# Results for films that contain magnesium: band gap, ionisation energy, mean nearest-neighbour distance and electron affinity

The table below lists the band gap, ionisation energy, mean nearest-neighbour distance and electron affinity of 6 films that contain magnesium. All values were calculated with AM05 in SIESTA 5.4.2.

```
crystal          crystal structure    film  band gap (eV)  ionisation energy (eV)  mean nearest-neighbour distance (Å)  electron affinity (eV)
MgTe(10-10)              NiAs type  18.3 Å           1.16                   5.563                                 2.95                   4.398
MgCd2HgSe4(010)                 Cm   6.4 Å           1.70                   5.670                                 2.61                   3.969
MgZnSe2(10-10)              P6_3mc   3.6 Å           2.70                   5.940                                 2.44                   3.237
MgF2(110)                   rutile  13.1 Å           5.76                   8.572                                 1.98                   2.811
MgS(001)                 rock salt   7.8 Å           2.65                   5.372                                 2.56                   2.721
SrMgTeSe(11-20)                R3m   4.3 Å           2.42                   4.576                                 2.72                   2.153
```

In most cases, a larger mean nearest-neighbour distance goes together with a smaller band gap. One exception: SrMgTeSe(11-20) has a larger mean nearest-neighbour distance than MgCd2HgSe4(010) (2.72 Å against 2.61 Å), while the band gap of SrMgTeSe(11-20) is larger (2.42 eV against 1.70 eV). The band gap ranges from 1.16 eV for MgTe(10-10) to 5.76 eV for MgF2(110).